We calculate the change in volume per atom and distance to the site's neighbours of 10 point defects in crystals that contain zinc with MACE-MPA-0, using MACE, and collect the results below.

```
crystal     crystal structure                                             defect  change in volume (%)  mean distance to neighbours (Å)
MnZn2Te3                 Imm2                         Cl-doped, cell of 36 atoms                   0.3                           2.9518
ZnTe                    I-4m2  6.25% Li, +1.5% biaxial strain in the (001) plane                   0.6                           2.7056
Cu2ZnSnSe4              I-42m                         Bi-doped, cell of 40 atoms                   3.7                           2.8512
Zn6CdO7                  C2/m                                            14.3% N                  -0.1                           2.1867
ZnBe3Te4                  R3m                         Ag-doped, cell of 32 atoms                   2.7                           2.7138
Mg6ZnCrO8              P4/mmm                          P-doped, cell of 32 atoms                   5.4                           2.3070
MgZnCd4S6                P3m1                         Ag-doped, cell of 48 atoms                   0.0                           2.5436
MgZn2O3                  P3m1                                            5.56% N                   0.4                           1.9873
LaZnSbO                P4/nmm                          N-doped, cell of 32 atoms                   2.0                           2.3567
ZnCo2S4                spinel                         Li-doped, cell of 28 atoms                   0.2                           2.3747
```

The distance to the site's neighbours gives no useful indication of the change in volume per atom here. P-doped Mg6ZnCrO8 has the largest change in volume per atom in the table, at 5.4 %, and Zn6CdO7 with 14.3% N the smallest, at -0.1 %.